**Films that contain niobium compared by work function and density of states near the Fermi level**

This brief covers 9 films that contain niobium. For each, it gives work function and density of states near the Fermi level. The values come from PBEsol calculations run in VASP. The structures were relaxed beforehand with PBE.

```
crystal,crystal structure,film,work function (eV),DOS within 0.2 eV of the Fermi level (states/eV per atom)
Ta9Nb2(111),–,"10 Å, Nb at the surface",3.8,1.217
Nb3Ag2(110),–,"12 Å, Ag at the surface",4.2,0.976
TaNb(110),–,"9 Å, Ta at the surface",4.8,1.500
NbInC2(0001),–,"9 Å, In at the surface",3.7,0.184
Nb2Co3Ir3(111),–,"9 Å, Co at the surface",4.6,1.130
Hf3Nb2C5(001),–,"12 Å, Nb at the surface",3.8,0.178
Nb3B2(100),P4/mbm,9.3 Å,3.9,0.545
Hf2Nb3N5(11-20),–,"8 Å, Hf at the surface",3.9,0.614
NbB(001),Cmcm,9.5 Å,3.5,0.308
```

The work function and the density of states near the Fermi level tend to rise together. Crystals with a larger work function mostly have a higher density of states near the Fermi level. Not every pair fits. For Nb3Ag2(110), the work function is 4.2 eV, larger than the 3.8 eV of Ta9Nb2(111). Its density of states near the Fermi level of 0.976 states/eV per atom is lower than the 1.217 states/eV per atom of Ta9Nb2(111). Another departure involves Hf3Nb2C5(001) and NbB(001). With 3.8 eV, Hf3Nb2C5(001) exceeds the 3.5 eV of NbB(001) in work function. The density of states near the Fermi level of Hf3Nb2C5(001) still does not follow. At 0.178 states/eV per atom, it is lower than the 0.308 states/eV per atom of NbB(001). For density of states near the Fermi level, TaNb(110) leads with 1.500 states/eV per atom. Hf3Nb2C5(001) comes last with 0.178 states/eV per atom.